Density and volume per atom of crystals that contain hafnium from calculation

In a series of GPAW calculations with PBE, the density and volume per atom were determined for 9 crystals that contain hafnium, and the table summarizes the outcome. The mean atomic mass is included for comparison. It follows from the formula and is not an outcome of the calculations.

```
crystal,mean atomic mass (u),density (g/cm³),volume per atom (Å³)
ZrHfMo4N6 (R3),61.5,9.526,10.71
HfSiN2 (P-6m2),58.6,9.524,10.23
Hf2SiN4 (Cc),63.0,8.775,11.92
HfNbO4 (I4_1/amd),55.9,8.680,10.69
HfTaNb2Si4 (Pmm2),82.2,8.303,16.44
HfMoSi4 (Cmme),64.5,7.146,14.98
Hf2Ge3Sn (I-4m2),115.6,6.572,29.21
Mg2ZrHfO6 (R3),41.4,5.821,11.82
CaMg4Hf (P-6m2),52.6,3.549,24.63
```

Crystals with a higher density tend to have a smaller volume per atom, although the trend is not strict. Not all crystals follow the trend, as HfTaNb2Si4 and Mg2ZrHfO6 show. The density is higher for HfTaNb2Si4 (8.303 g/cm³ versus 5.821 g/cm³), but the volume per atom of HfTaNb2Si4, 16.44 Å³, is larger than that of Mg2ZrHfO6, 11.82 Å³. Although HfTaNb2Si4 has the larger volume per atom, it is the denser of the two, because its atoms are heavier on average: 82.2 u against 41.4 u for Mg2ZrHfO6. As density is the mean atomic mass divided by the volume per atom, this difference in mass accounts for the result.